Maximum gap near the Fermi level and substitution energy for a set of point defects in crystals that contain molybdenum

This table gives maximum gap near the Fermi level and substitution energy for 6 point defects in crystals that contain molybdenum. None of these values are measured. They come from rev-vdW-DF2 calculations carried out in Quantum ESPRESSO 7.5.

| crystal | crystal structure | defect | max. gap near the Fermi level (eV) | substitution energy (eV) |
|---|---|---|---|---|
| WMoTe2Se2 | P-6m2 | Bi-doped, cell of 24 atoms | 0.2 | 1.278 |
| WMoTeS3 | P3m1 | As-doped, cell of 24 atoms | 0.3 | 1.547 |
| WMoTe3S | P3m1 | Br-doped, cell of 24 atoms | 0.3 | 0.939 |
| WMoTe4 | P-6m2 | Ta-doped, −1.6% biaxial strain in the (0001) plane, cell of 24 atoms | 0.3 | −0.663 |
| WMoTe3Se | P3m1 | V-doped, cell of 24 atoms | 0.4 | −0.519 |
| WMoSe4 | P-3m1 | Nb-doped, cell of 36 atoms | 0.6 | −0.867 |

Crystals with a larger maximum gap near the Fermi level mostly have a lower substitution energy, though this is a tendency and not a strict rule. Compare As-doped WMoTeS3 with Bi-doped WMoTe2Se2. Although As-doped WMoTeS3 has the larger maximum gap near the Fermi level (0.3 eV versus 0.2 eV), its substitution energy of 1.547 eV is higher than the 1.278 eV of Bi-doped WMoTe2Se2. The maximum gap near the Fermi level is largest for Nb-doped WMoSe4 (0.6 eV) and smallest for Bi-doped WMoTe2Se2 (0.2 eV). All defects considered here are neutral. Their energies refer to exchange of atoms with the pure elements.